The table below contains 9 films with (100) faces. For each of them it gives the band gap, electron affinity and ionisation energy, which were calculated with LDA using GPAW. The geometries were not relaxed with the method used for the values here, but with PBE.

```
crystal         crystal structure             film  band gap (eV)  electron affinity (eV)  ionisation energy (eV)
BeO(100)                 P4_2/mnm            9.3 Å            6.5                   0.408                   6.955
Ga3As2N(100)                 Imm2            7.6 Å            1.1                   4.225                   5.353
Te5Se(100)                     C2            5.8 Å            0.2                   5.472                   5.708
GaIn2As3(100)                Imm2            8.5 Å            0.8                   4.371                   5.135
Ga3BiAs2(100)               I-4m2            8.5 Å            0.2                   4.353                   4.541
GaIn2AsP2(100)               Imm2            4.2 Å            1.8                   3.703                   5.476
SiO2(100)                  rutile           16.9 Å            4.5                   4.300                   8.793
SiSn(100)                    Pmma  6.3 Å, H-capped            1.3                   3.430                   4.695
YTeF(100)                  P4/nmm            8.1 Å            1.3                   3.870                   5.206
```

Te5Se(100) has the largest electron affinity in this set, 5.472 eV, while BeO(100) has the smallest, 0.408 eV. The band gap and the electron affinity tend to run in opposite directions here: a larger band gap usually comes with a smaller electron affinity. Compare SiO2(100) with SiSn(100). Although SiO2(100) has the larger band gap (4.5 eV, against 1.3 eV for SiSn(100)), its electron affinity of 4.300 eV is larger than the 3.430 eV of SiSn(100).